# Density of states near the Fermi level and maximum atomic spin moment for a set of point defects in crystals that contain tellurium

The table lists the density of states near the Fermi level and maximum atomic spin moment of 8 point defects in crystals that contain tellurium, all calculated with LDA in CP2K 2026.2. The crystal structures had been relaxed with rev-vdW-DF2 before these calculations.

| crystal | crystal structure | defect | DOS within 0.4 eV of the Fermi level (states/eV per atom) | max. spin moment of an atom (μB) |
|---|---|---|---|---|
| VCrTe2Se2 | P-6m2 | Te-on-Cr antisite, cell of 24 atoms | 0.69 | 0.988 |
| VMoTe3Se | P3m1 | Mo-on-Te antisite (site 3 of 3), cell of 24 atoms | 0.62 | 0.986 |
| TiMoTeS3 | P3m1 | Sb-doped, cell of 24 atoms | 0.42 | 0.000 |
| CrTeSe | P3m1 | Te vacancy, cell of 26 atoms | 0.52 | 3.004 |
| Ni2SbTe2 | P6_3/mmc | 8.33% Mn | 0.56 | 3.331 |
| CrMoTe4 | P-6m2 | Cr vacancy, cell of 23 atoms | 0.58 | 0.000 |
| CrTe2 | P-3m1 | Br-doped, cell of 27 atoms | 0.50 | 3.198 |
| FeTe | P4/nmm | Te vacancy, cell of 31 atoms | 0.73 | 2.526 |

No crystal in the table had a density of states near the Fermi level above that of the Te vacancy in FeTe, which was 0.73 states/eV per atom, or below that of Sb-doped TiMoTeS3, which was 0.42 states/eV per atom. Within this table, no clear connection was found between the density of states near the Fermi level of a crystal and its maximum atomic spin moment.